I ran SevenNet-0 calculations in SevenNet for 7 crystals of three elements and collected their mean nearest-neighbour distance, density and formation energy in the table below.

```json
[
  {"crystal": "Ag2CS3", "structure": "Cmc2_1", "mean nearest-neighbour distance (Å)": 1.97, "density (g/cm³)": 4.334, "formation energy (eV/atom)": 0.116},
  {"crystal": "InBN2", "structure": "P-4m2", "mean nearest-neighbour distance (Å)": 1.80, "density (g/cm³)": 6.177, "formation energy (eV/atom)": 0.004},
  {"crystal": "CuBiS2", "structure": "R-3m", "mean nearest-neighbour distance (Å)": 2.66, "density (g/cm³)": 6.992, "formation energy (eV/atom)": -0.165},
  {"crystal": "TaPbSe2", "structure": "P-6m2", "mean nearest-neighbour distance (Å)": 2.73, "density (g/cm³)": 9.088, "formation energy (eV/atom)": -0.661},
  {"crystal": "AlBN2", "structure": "P-4m2", "mean nearest-neighbour distance (Å)": 1.70, "density (g/cm³)": 3.336, "formation energy (eV/atom)": -1.028},
  {"crystal": "TaAsO4", "structure": "Pnna", "mean nearest-neighbour distance (Å)": 1.87, "density (g/cm³)": 6.401, "formation energy (eV/atom)": -2.153},
  {"crystal": "ZrTi3O8", "structure": "Pmmm", "mean nearest-neighbour distance (Å)": 1.98, "density (g/cm³)": 4.409, "formation energy (eV/atom)": -3.090}
]
```

Of all entries, Ag2CS3 comes out with the highest formation energy (0.116 eV/atom). The lowest formation energy is that of ZrTi3O8, at -3.090 eV/atom. There is no clear tendency linking mean nearest-neighbour distance and formation energy among these entries. Similar mean nearest-neighbour distance does not mean similar formation energy here: Ag2CS3 (1.97 Å, 0.116 eV/atom) and ZrTi3O8 (1.98 Å, -3.090 eV/atom).